Here we look at 19 crystals of space group Immm. Their maximum zone-centre phonon frequency without LO shift, shear modulus and volume per atom were calculated with PET-OMat-S, using UPET, and are given in the table. Unlike the other columns, the mean atomic mass is taken from the formula and not from the calculations.

```json
[
  {"crystal": "MoB4", "mean atomic mass (u)": 28, "max. phonon at Γ, no LO shift (cm⁻¹)": 824.04, "shear modulus (GPa)": 222, "volume per atom (Å³)": 8.56},
  {"crystal": "Ti5CN4", "mean atomic mass (u)": 31, "max. phonon at Γ, no LO shift (cm⁻¹)": 635.95, "shear modulus (GPa)": 169, "volume per atom (Å³)": 9.73},
  {"crystal": "ZrTi2N3", "mean atomic mass (u)": 38, "max. phonon at Γ, no LO shift (cm⁻¹)": 551.09, "shear modulus (GPa)": 136, "volume per atom (Å³)": 10.55},
  {"crystal": "Co2RuSi6", "mean atomic mass (u)": 43, "max. phonon at Γ, no LO shift (cm⁻¹)": 358.22, "shear modulus (GPa)": 39, "volume per atom (Å³)": 13.77},
  {"crystal": "WB4", "mean atomic mass (u)": 45, "max. phonon at Γ, no LO shift (cm⁻¹)": 812.22, "shear modulus (GPa)": 197, "volume per atom (Å³)": 8.59},
  {"crystal": "Zr2VCN2", "mean atomic mass (u)": 46, "max. phonon at Γ, no LO shift (cm⁻¹)": 662.19, "shear modulus (GPa)": 144, "volume per atom (Å³)": 11.39},
  {"crystal": "Sr3Ni2O5", "mean atomic mass (u)": 46, "max. phonon at Γ, no LO shift (cm⁻¹)": 546.37, "shear modulus (GPa)": 54, "volume per atom (Å³)": 14.23},
  {"crystal": "Ni4PtSi10", "mean atomic mass (u)": 47, "max. phonon at Γ, no LO shift (cm⁻¹)": 426.94, "shear modulus (GPa)": 36, "volume per atom (Å³)": 13.94},
  {"crystal": "Nb2MoSi6", "mean atomic mass (u)": 50, "max. phonon at Γ, no LO shift (cm⁻¹)": 371.61, "shear modulus (GPa)": 131, "volume per atom (Å³)": 14.43},
  {"crystal": "Fe3Co", "mean atomic mass (u)": 57, "max. phonon at Γ, no LO shift (cm⁻¹)": 301.37, "shear modulus (GPa)": 88, "volume per atom (Å³)": 11.53},
  {"crystal": "AlCo2Rh", "mean atomic mass (u)": 62, "max. phonon at Γ, no LO shift (cm⁻¹)": 363.87, "shear modulus (GPa)": 79, "volume per atom (Å³)": 12.40},
  {"crystal": "TaNb2C3", "mean atomic mass (u)": 67, "max. phonon at Γ, no LO shift (cm⁻¹)": 608.70, "shear modulus (GPa)": 167, "volume per atom (Å³)": 11.37},
  {"crystal": "CoW3Si8", "mean atomic mass (u)": 70, "max. phonon at Γ, no LO shift (cm⁻¹)": 428.52, "shear modulus (GPa)": 115, "volume per atom (Å³)": 13.39},
  {"crystal": "TaW3Si8", "mean atomic mass (u)": 80, "max. phonon at Γ, no LO shift (cm⁻¹)": 411.11, "shear modulus (GPa)": 152, "volume per atom (Å³)": 13.94},
  {"crystal": "TaNbSi2", "mean atomic mass (u)": 83, "max. phonon at Γ, no LO shift (cm⁻¹)": 378.17, "shear modulus (GPa)": 77, "volume per atom (Å³)": 15.93},
  {"crystal": "Fe2CoPt", "mean atomic mass (u)": 91, "max. phonon at Γ, no LO shift (cm⁻¹)": 257.38, "shear modulus (GPa)": 57, "volume per atom (Å³)": 12.75},
  {"crystal": "CuAg3Sn2", "mean atomic mass (u)": 104, "max. phonon at Γ, no LO shift (cm⁻¹)": 148.53, "shear modulus (GPa)": 22, "volume per atom (Å³)": 19.96},
  {"crystal": "Co3Ir2", "mean atomic mass (u)": 112, "max. phonon at Γ, no LO shift (cm⁻¹)": 241.09, "shear modulus (GPa)": 121, "volume per atom (Å³)": 12.51},
  {"crystal": "Pb5SeS4", "mean atomic mass (u)": 124, "max. phonon at Γ, no LO shift (cm⁻¹)": 216.18, "shear modulus (GPa)": 25, "volume per atom (Å³)": 27.67}
]
```

The shear modulus ranges from 22 GPa for CuAg3Sn2 up to 222 GPa for MoB4. In general, the shear modulus goes down as the volume per atom goes up, although not in every case. One case that goes against this is Nb2MoSi6 compared with Fe2CoPt. With a volume per atom of 14.43 Å³ against 12.75 Å³, Nb2MoSi6 has the larger volume per atom, but its shear modulus of 131 GPa is higher than the 57 GPa of Fe2CoPt.